# Computed density of states near the Fermi level, mean nearest-neighbour distance and density of selected crystals of space group P4/mmm

The table below gives the density of states near the Fermi level, mean nearest-neighbour distance and density of 6 crystals of space group P4/mmm, calculated with PBEsol in VASP. The column for mean atomic mass needs no calculation, since the formula determines it.

```
crystal	DOS within 0.2 eV of the Fermi level (states/eV per atom)	mean nearest-neighbour distance (Å)	density (g/cm³)	mean atomic mass (u)
Y2NiSnO6	0.198	2.0475	6.32	45.1
TaNbS2F4	0.434	2.0989	4.48	51.7
ZrAl6W	0.374	2.7240	5.70	54.6
MnFe2Ni3	1.027	2.4452	8.91	57.1
TiNb3	1.682	2.8087	7.90	81.6
PbP	0.537	2.8466	8.13	119.1
```

The highest density in the table belongs to MnFe2Ni3, at 8.91 g/cm³, and the lowest to TaNbS2F4, at 4.48 g/cm³. In most cases, a crystal whose mean atomic mass is higher also has a higher density. Compare TaNbS2F4 with Y2NiSnO6: the mean atomic mass is 51.7 u for TaNbS2F4 and 45.1 u for Y2NiSnO6, so TaNbS2F4 has the higher mean atomic mass. Its density, however, is lower, 4.48 g/cm³ against 6.32 g/cm³. TaNbS2F4 is the less dense of the two even though its atoms are heavier. The reason is that they take up more room, 19.17 Å³ per atom against 11.85 Å³ for Y2NiSnO6, and density is mean atomic mass over volume per atom.